The values of electron affinity and ionisation energy shown here for 18 films with (100) faces that contain tin were obtained from calculations with r2SCAN, run in the unnamed code.

| crystal | crystal structure | film | electron affinity (eV) | ionisation energy (eV) |
|---|---|---|---|---|
| Si2GeSnC2(100) | I-4m2 | 3.5 Å | 3.60 | 4.08 |
| IrSnSe(100) | P2_1/c | 11.8 Å | 4.04 | 4.33 |
| CdSn4Se5(100) | I4/m | 18.6 Å | 3.69 | 4.43 |
| GeSn2C(100) | Pmn2_1 | 7.8 Å | 4.13 | 4.58 |
| MgSn2Pb2Se5(100) | Imm2 | 8.3 Å | 3.34 | 4.60 |
| Cu2SnTe3(100) | Imm2 | 4.3 Å | 4.20 | 4.66 |
| SiGe2Sn(100) | Pmn2_1 | 6.2 Å, H-capped | 3.18 | 4.82 |
| Sn2Te5(100) | C2/m | 5.8 Å | 3.63 | 4.83 |
| Si3Sn(100) | C2/m | 6.6 Å, H-capped | 3.48 | 4.89 |
| Cd2SiSnP4(100) | I-4 | 11.5 Å | 4.06 | 5.18 |
| Ca2SnO4(100) | Pbam | 5.7 Å | 3.45 | 5.45 |
| Sr2HfSnO6(100) | I4/m | 5.8 Å | 2.06 | 5.61 |
| Sr2TiSnO6(100) | I4/m | 5.6 Å | 2.01 | 5.64 |
| Si3SnCl(100) | – | 13 Å, H-capped, Cl at the surface | 5.03 | 6.02 |
| Ba2SnPbO6(100) | I4/m | 11.8 Å | 5.54 | 6.16 |
| Sr2ZrSnO6(100) | P4/mbm | 8.7 Å | 3.30 | 6.21 |
| Ba6Sn3Pb3Se4O14(100) | – | 9 Å, Se at the surface | 6.29 | 6.46 |
| Mg2SnO4(100) | Pbam | 10.4 Å | 4.38 | 6.83 |

Within this set, there is no evident tendency linking ionisation energy with electron affinity. Among these crystals, Ba6Sn3Pb3Se4O14(100) has the largest electron affinity, 6.29 eV, and Sr2TiSnO6(100) has the smallest, 2.01 eV.